## Formation energy and band gap across crystals that contain zinc

For 9 crystals that contain zinc I calculated the formation energy and band gap with PBEsol, using VASP 6.6.1, and collected the results below.

```
crystal             formation energy (eV/atom)  band gap (eV)
Zn3CdSn2O8 (Imm2)                       -1.539            0.7
Zn3HgSe4 (Pm)                           -0.528            0.4
MgZn4Te5 (R3m)                          -0.471            1.3
ZnSn4S5 (I4/mmm)                        -0.445            0.0
ZnSe (NiAs type)                        -0.394            0.0
CaZn2AsP (P2/m)                         -0.370            0.0
ZnPbTe2 (P3m1)                          -0.235            0.0
TiTa3Zn2Si2 (Fmm2)                      -0.226            0.0
Mg5Zn3 (Amm2)                           -0.030            0.0
```

On the whole, band gap goes down as formation energy goes up: where the formation energy is higher, the band gap tends to be smaller. Compare MgZn4Te5 and Zn3CdSn2O8: MgZn4Te5 has a formation energy of -0.471 eV/atom and Zn3CdSn2O8 one of -1.539 eV/atom, so MgZn4Te5 has the higher formation energy. Its band gap is larger, though: 1.3 eV for MgZn4Te5, 0.7 eV for Zn3CdSn2O8. Of all the crystals here, Zn3CdSn2O8 has the lowest formation energy, -1.539 eV/atom, and Mg5Zn3 the highest, -0.030 eV/atom. With PBEsol, calculated band gaps are typically on the small side compared with measurement.